Crystals that contain germanium, computed effective electron mass and formation energy

Below are effective electron mass and formation energy of 12 crystals that contain germanium. The values come from LAK calculations run in VASP. Mean atomic mass follows directly from composition and needs no calculation.

```
crystal	structure	electron mass (mₑ)	mean atomic mass (u)	formation energy (eV/atom)
GeC7	P-43m	0.42	19.6	0.7712
ZnGe2O3	C2/m	0.89	43.1	-1.3127
K2GeSnO4	C2	1.14	41.7	-1.7807
K2GePbO4	C2	1.24	52.8	-1.8014
SiGeSn2O8	Imm2	0.27	38.8	-2.0862
K2BaGeO4	I-4	0.43	44.0	-2.1855
SiGeO4	I-4	0.51	27.5	-2.4046
HfGeO3	R3m	0.63	59.8	-2.7837
Mg2TiGeO6	R3	1.66	26.5	-2.8308
Ti3GeO8	P2	1.59	28.7	-3.0001
Hf2SiGeO8	Imm2	0.45	48.8	-3.0203
Hf2SiGeO8	I-4m2	0.57	48.8	-3.2406
```

In this set, formation energy does not follow effective electron mass in any clear way.